The minimum optical phonon frequency and density of states near the Fermi level of crystals of three elements

This table holds calculated minimum optical phonon frequency and density of states near the Fermi level for 8 crystals of three elements. The method was PBEsol, run in Quantum ESPRESSO.

| crystal | min. optical phonon at Γ (cm⁻¹) | DOS within 0.2 eV of the Fermi level (states/eV per atom) |
|---|---|---|
| AlNi2W (Heusler) | 154.52 | 0.644 |
| MgHg3O4 (Cmmm) | -213.49 | 0.124 |
| NbSi3N4 (Pm-3m) | -320.33 | 0.421 |
| ZrHf3N4 (P4/mmm) | 107.76 | 0.295 |
| NbRuMo2 (Heusler) | 80.26 | 1.177 |
| ScAlCu2 (Heusler) | 121.38 | 0.394 |
| CaPd2P2 (I4/mmm) | 79.86 | 0.360 |
| MgCuSb (half-Heusler) | 167.88 | 0.141 |

Here the density of states near the Fermi level does not follow the minimum optical phonon frequency in any clear pattern. NbRuMo2 and CaPd2P2 have nearly the same minimum optical phonon frequency, 80.26 cm⁻¹ and 79.86 cm⁻¹. Their density of states near the Fermi level differs clearly, 1.177 states/eV per atom against 0.360 states/eV per atom. In the table, negative phonon frequencies stand for imaginary ones. An imaginary frequency means the structure is not stable in this form.